### Computed work function and density of states near the Fermi level for films that contain titanium

This table gives calculated work function and density of states near the Fermi level for 6 films that contain titanium. The calculations used optB88-vdW and were run in VASP. The crystal structures were relaxed beforehand with PBE.

| crystal | crystal structure | film | work function (eV) | DOS within 0.2 eV of the Fermi level (states/eV per atom) |
|---|---|---|---|---|
| Ti2ZnSi(110) | Pmmm | 9.0 Å | 4.701 | 1.08 |
| TiPdSi2(100) | Pmn2_1 | 3.9 Å | 4.698 | 0.83 |
| HfTiSi2(010) | Pmc2_1 | 15.4 Å | 4.173 | 0.61 |
| Ti2CN(11-20) | P-3m1 | 9.0 Å | 3.789 | 0.61 |
| ZrTiSi2(100) | Pmn2_1 | 5.6 Å | 4.117 | 0.54 |
| TiTaAlC(11-20) | R3m | 9.2 Å | 3.853 | 0.53 |

Ti2ZnSi(110) has the highest density of states near the Fermi level in the table, at 1.08 states/eV per atom. TiTaAlC(11-20) has the lowest density of states near the Fermi level, at 0.53 states/eV per atom. Crystals with a larger work function tend to have a higher density of states near the Fermi level as well. The tendency does not hold for ZrTiSi2(100) and Ti2CN(11-20). With 4.117 eV, ZrTiSi2(100) has a larger work function than Ti2CN(11-20) (3.789 eV), while its density of states near the Fermi level, 0.54 states/eV per atom, is lower than that of Ti2CN(11-20) (0.61 states/eV per atom). Ti2ZnSi(110) and TiPdSi2(100) have nearly the same work function (4.701 eV and 4.698 eV) but clearly different density of states near the Fermi level (1.08 states/eV per atom and 0.83 states/eV per atom).